The table below lists the density of states near the Fermi level and work function of 10 films with (001) faces, all calculated with optB86b-vdW in VASP. Before these calculations, the structures were relaxed with a different method, PBEsol.

| crystal | crystal structure | film | DOS within 0.2 eV of the Fermi level (states/eV per atom) | work function (eV) |
|---|---|---|---|---|
| HfTa2Si4Ge2(001) | C222 | 13.4 Å | 0.496 | 4.4 |
| LuBi(001) | rock salt | 9.2 Å | 0.152 | 4.0 |
| Zr2HfN3(001) | Immm | 9.6 Å | 0.386 | 3.1 |
| MoGe2(001) | Pnma | 8.5 Å | 0.502 | 4.2 |
| Ni(001) | – | 10 Å, Ni at the surface | 1.661 | 5.2 |
| ZrAlCu(001) | – | 11 Å, Al at the surface | 0.502 | 4.2 |
| Mg3Cu2O5(001) | – | 10 Å, Cu at the surface | 0.487 | 5.5 |
| CoRu(001) | Cmcm | 11.7 Å | 1.482 | 5.2 |
| YSe(001) | rock salt | 14.2 Å | 0.447 | 2.9 |
| Ta3Si2Ge4(001) | C2 | 20.0 Å | 0.548 | 4.5 |

On the whole, the work function is larger where the density of states near the Fermi level is higher. Ta3Si2Ge4(001) and Mg3Cu2O5(001) show that the rule can fail. The density of states near the Fermi level is higher for Ta3Si2Ge4(001) (0.548 states/eV per atom) than for Mg3Cu2O5(001) (0.487 states/eV per atom), whereas the work function is smaller for Ta3Si2Ge4(001) (4.5 eV) than for Mg3Cu2O5(001) (5.5 eV). One more exception involves YSe(001) and LuBi(001). If we compare the two, the density of states near the Fermi level of YSe(001) is higher, 0.447 states/eV per atom against 0.152 states/eV per atom. Its work function, however, is smaller: 2.9 eV for YSe(001) and 4.0 eV for LuBi(001). With 0.496 states/eV per atom and 0.487 states/eV per atom, HfTa2Si4Ge2(001) and Mg3Cu2O5(001) are close in density of states near the Fermi level, yet their work function is 4.4 eV and 5.5 eV respectively.